Listed below are 6 films with (100) faces together with their ionisation energy, electron affinity and minimum direct gap. These values were obtained from calculations with HSE06 performed in VASP 6.6.1. The atomic positions and cell shapes were taken from an earlier relaxation with r2SCAN.

```
crystal,crystal structure,film,ionisation energy (eV),electron affinity (eV),minimum direct gap (eV)
AlInP2(100),Pmn2_1,4.0 Å,6.254,3.4,2.99
CuBiSeO(100),P4/nmm,7.8 Å,4.765,3.5,1.28
AlGa4Sb5(100),Imm2,8.7 Å,5.005,3.7,1.28
Cd2TeSe(100),P4/nmm,4.2 Å,5.209,3.8,1.36
Sc2GeTe4(100),I-4m2,8.7 Å,5.024,3.9,1.17
Al4GaSb5(100),Imm2,6.5 Å,5.293,4.7,0.83
```

Of the crystals in the table, Al4GaSb5(100) had the largest electron affinity, at 4.7 eV, and AlInP2(100) the smallest, at 3.4 eV. A tendency was apparent for the minimum direct gap to be smaller in crystals whose electron affinity was larger. This did not hold for Cd2TeSe(100) and CuBiSeO(100). The electron affinity of Cd2TeSe(100), 3.8 eV, exceeded that of CuBiSeO(100), 3.5 eV, but the minimum direct gap of Cd2TeSe(100) was larger, at 1.36 eV against 1.28 eV.